We calculated the lattice parameter a and density of 6 crystals with the antifluorite structure with PBEsol+D3(BJ), using VASP. The table collects the results. Mean atomic mass comes straight from the formula, not from the calculations.

```
crystal  mean atomic mass (u)   a (Å)  density (g/cm³)
Li2O                     10.0  4.5018              2.2
Li2Se                    31.0  5.8212              3.1
Sc2C                     34.0  5.5226              4.0
Sr2Rh                    92.7  7.0723              5.2
Al2Pt                    83.0  5.8432              8.3
In2Au                   142.2  6.4546             10.5
```

Crystals with a higher density mostly have a higher mean atomic mass too. Al2Pt and Sr2Rh go against this. Al2Pt has the higher density, 8.3 g/cm³ to 5.2 g/cm³, while its mean atomic mass of 83.0 u is lower than the 92.7 u of Sr2Rh.

Heavier atoms would raise the density of Sr2Rh, but they are spread out more, 29.48 Å³ per atom against 16.62 Å³ for Al2Pt. Since density is mean atomic mass over volume per atom, Sr2Rh ends up the less dense crystal. The density ranges from 2.2 g/cm³ for Li2O up to 10.5 g/cm³ for In2Au.